Shear modulus and density of states near the Fermi level of crystals that contain tungsten

For 14 crystals that contain tungsten we compute the shear modulus and density of states near the Fermi level with PBEsol, using GPAW, and collect the results in the table below.

| crystal | structure | shear modulus (GPa) | DOS within 0.2 eV of the Fermi level (states/eV per atom) |
|---|---|---|---|
| Cu2PtW | P4/mmm | 35.1 | 1.196 |
| TaRuWMo | F-43m | 122.0 | 0.770 |
| TiNbAlW | P4mm | 76.9 | 0.565 |
| WMo | Cmmm | 140.1 | 0.536 |
| WMo | CsCl type | 142.9 | 0.521 |
| W4C3 | Cmmm | 210.8 | 0.383 |
| TaW3 | Cmmm | 132.8 | 0.379 |
| Ba2WMoO6 | Fm-3m | 97.3 | 0.363 |
| TaWC | P3m1 | 174.3 | 0.325 |
| WGe | WC type | 106.7 | 0.291 |
| NbWSi2Ge2 | Cmmm | 155.1 | 0.270 |
| TaWSi2Ge2 | Cmmm | 160.1 | 0.250 |
| WC | WC type | 298.6 | 0.145 |
| WSi2 | I4/mmm | 199.0 | 0.085 |

Among these crystals, WC has the highest shear modulus, 298.6 GPa, and Cu2PtW the lowest, 35.1 GPa. On the whole, the shear modulus falls as the density of states near the Fermi level rises, although the trend admits exceptions. WMo (Cmmm) and Ba2WMoO6 depart from the trend. With a density of states near the Fermi level of 0.536 states/eV per atom, WMo (Cmmm) exceeds Ba2WMoO6 (0.363 states/eV per atom), yet the shear modulus of WMo (Cmmm), 140.1 GPa, is higher than that of Ba2WMoO6, 97.3 GPa. The mean shear modulus is 227.9 GPa among the 3 crystals that contain carbon and 124.4 GPa among the others.